Calculations with r2SCAN, run in the unnamed plane-wave code, supplied the distance to the site's neighbours, maximum gap near the Fermi level and maximum atomic spin moment of the 12 cadmium-doped crystals collected in the table below.

| crystal | crystal structure | defect | mean distance to neighbours (Å) | max. gap near the Fermi level (eV) | max. spin moment of an atom (μB) |
|---|---|---|---|---|---|
| HfO2 | P2_1/c | Cd-doped, cell of 24 atoms | 2.276 | 4.3 | 0.5 |
| CrFeO3 | R-3 | Cd-doped, cell of 40 atoms | 2.115 | 0.8 | 3.8 |
| ScInSi2O7 | C2 | Cd-doped, cell of 44 atoms | 2.319 | 4.2 | 0.1 |
| NbInO4 | P2/c | Cd-doped, cell of 24 atoms | 2.252 | 3.7 | 0.2 |
| Ga2Se3 | Cc | Cd-doped, cell of 50 atoms | 2.637 | 1.5 | 0.3 |
| Y2O3 | P-3m1 | Cd-doped, cell of 45 atoms | 2.530 | 4.4 | 0.1 |
| Al3Ga2InTe6 | – | Cd-doped, sheet, cell of 36 atoms | 2.770 | 1.4 | 0.1 |
| ScGaIn2O6 | R3 | Cd-doped, cell of 40 atoms | 2.222 | 2.6 | 0.1 |
| MgGaInO4 | R3m | Cd-doped, cell of 28 atoms | 2.266 | 2.3 | 0.2 |
| Cs2YAgF6 | Fm-3m | Cd-doped, cell of 40 atoms | 2.481 | 2.6 | 0.2 |
| BaCu2O2 | I4_1/amd | Cd-doped, cell of 30 atoms | 2.263 | 1.0 | 0.1 |
| GaF3 | R-3c | Cd-doped, cell of 32 atoms | 2.110 | 5.5 | 0.2 |

The maximum atomic spin moment and the maximum gap near the Fermi level show no clear connection in this table. Cd-doped CrFeO3 has the smallest maximum gap near the Fermi level in the table (0.8 eV), and Cd-doped GaF3 the largest (5.5 eV).